Calculated values of mean nearest-neighbour distance, density and Fermi velocity across elemental crystals

This table collects the calculated mean nearest-neighbour distance, density and Fermi velocity of 20 elemental crystals. GPAW serves for all calculations, which use rSCAN.

| crystal | mean nearest-neighbour distance (Å) | density (g/cm³) | mean Fermi velocity (×10⁵ m/s) |
|---|---|---|---|
| Ni (fcc) | 2.46 | 9.257 | 3.51 |
| Si (I4_1/amd) | 2.47 | 3.064 | 13.16 |
| Cu (fcc) | 2.53 | 9.201 | 11.58 |
| Ge (Pm-3m) | 2.68 | 6.295 | 14.61 |
| Rh (fcc) | 2.70 | 12.333 | 6.21 |
| Mo (bcc) | 2.73 | 10.208 | 8.24 |
| Pd (fcc) | 2.77 | 11.786 | 2.91 |
| Pt (fcc) | 2.79 | 21.084 | 4.22 |
| W (fcc) | 2.84 | 18.864 | 4.65 |
| Au (bcc) | 2.85 | 18.372 | 14.62 |
| Ti (hcp) | 2.86 | 4.631 | 3.16 |
| Ta (hcp) | 2.88 | 16.263 | 5.07 |
| Ag (hcp) | 2.89 | 10.352 | 13.72 |
| Au (fcc) | 2.93 | 18.436 | 14.33 |
| Nb (fcc) | 2.97 | 8.305 | 5.19 |
| In (bcc) | 3.25 | 7.192 | 15.95 |
| In (fcc) | 3.33 | 7.283 | 15.14 |
| Sb (fcc) | 3.38 | 7.418 | 14.04 |
| La (bcc) | 3.68 | 6.014 | 2.96 |
| La (hcp) | 3.73 | 6.067 | 3.55 |

We find no clear trend linking the density to the mean nearest-neighbour distance across these crystals.